# Computed band gap, density and transverse speed of sound, crystals that contain lithium

I used CP2K 2026.2 with rev-vdW-DF2 to calculate the band gap, density and transverse speed of sound of the 6 crystals that contain lithium in this table.

| crystal | band gap (eV) | density (g/cm³) | transverse speed of sound (km/s) |
|---|---|---|---|
| LiCl (zinc blende) | 5.8 | 1.71 | 2.19 |
| Li2NiO2 (Immm) | 0.6 | 3.68 | 3.68 |
| Li2AlAg (F-43m) | 0.0 | 3.95 | 2.65 |
| Li2PtO2 (Immm) | 1.5 | 7.44 | 2.48 |
| LiIn2Rh (Heusler) | 0.0 | 8.12 | 2.06 |
| LiIn2Ir (Heusler) | 0.0 | 10.22 | 1.90 |

I get the highest transverse speed of sound for Li2NiO2, at 3.68 km/s, and the lowest transverse speed of sound for LiIn2Ir, at 1.90 km/s. Sorting by density roughly reverses the order by transverse speed of sound, since higher densities tend to come with lower transverse speeds of sound. One pair that does not fit is Li2AlAg (density 3.95 g/cm³, transverse speed of sound 2.65 km/s) and LiCl (density 1.71 g/cm³, transverse speed of sound 2.19 km/s). The density of Li2AlAg is higher, and still its transverse speed of sound is higher.